Density of states near the Fermi level and formation energy across crystals that contain molybdenum

We ran PBEsol calculations in GPAW on 7 crystals that contain molybdenum, and what you see in the table are the resulting density of states near the Fermi level and formation energy. Unlike the other values, the mean atomic mass doesn't come from a calculation. The formula fixes it.

<table>
<tr><th>crystal</th><th>structure</th><th>DOS within 0.2 eV of the Fermi level (states/eV per atom)</th><th>formation energy (eV/atom)</th><th>mean atomic mass (u)</th></tr>
<tr><td>CeMoSi</td><td>P4/nmm</td><td>2.362</td><td>−0.3781</td><td>88</td></tr>
<tr><td>TaNbMoP3</td><td>P-6</td><td>0.423</td><td>−0.9554</td><td>77</td></tr>
<tr><td>Nb3AlAgMo3</td><td>Pmm2</td><td>1.054</td><td>0.0254</td><td>88</td></tr>
<tr><td>TiAlWMo</td><td>F-43m</td><td>1.032</td><td>−0.1187</td><td>89</td></tr>
<tr><td>ZrTi2MoC4</td><td>C2/m</td><td>0.337</td><td>−0.6918</td><td>41</td></tr>
<tr><td>Ni2IrMoSi4</td><td>Pm</td><td>0.300</td><td>−0.4849</td><td>65</td></tr>
<tr><td>CrMoC2</td><td>R-3m</td><td>0.576</td><td>0.0770</td><td>43</td></tr>
</table>

So density of states near the Fermi level and mean atomic mass tend to rise together, and a higher density of states near the Fermi level generally means a higher mean atomic mass. If you compare CeMoSi with TiAlWMo, it goes against the trend. CeMoSi has the higher density of states near the Fermi level (2.362 states/eV per atom against 1.032 states/eV per atom), and still its mean atomic mass (88 u) is lower than that of TiAlWMo (89 u). The density of states near the Fermi level spans from 0.300 states/eV per atom for Ni2IrMoSi4 up to 2.362 states/eV per atom for CeMoSi.